In this example, 7 films that contain rhodium are compared. Their density of states near the Fermi level and work function were calculated with RPBE, using SIESTA. The structures were not relaxed in these calculations. They had already been relaxed with PBEsol.

| crystal | crystal structure | film | DOS within 0.2 eV of the Fermi level (states/eV per atom) | work function (eV) |
|---|---|---|---|---|
| Co4Rh(110) | I4/m | 11.9 Å | 1.201 | 3.8 |
| FeRh(110) | CsCl type | 12.6 Å | 0.817 | 4.4 |
| Rh4Ru(311) | – | 11 Å, Ru at the surface | 1.556 | 4.3 |
| Al2CuRh(110) | P4/mmm | 4.2 Å | 0.550 | 4.5 |
| RhPb2(101) | I4/mcm | 8.8 Å | 0.574 | 3.6 |
| AlFe2Rh(110) | – | 8 Å, Rh at the surface | 0.983 | 4.1 |
| PtRh4(311) | – | 11 Å, Pt at the surface | 1.373 | 5.0 |

From these values, no clear connection between density of states near the Fermi level and work function can be drawn. The largest work function in the table is found for PtRh4(311) (5.0 eV), and the smallest work function for RhPb2(101) (3.6 eV).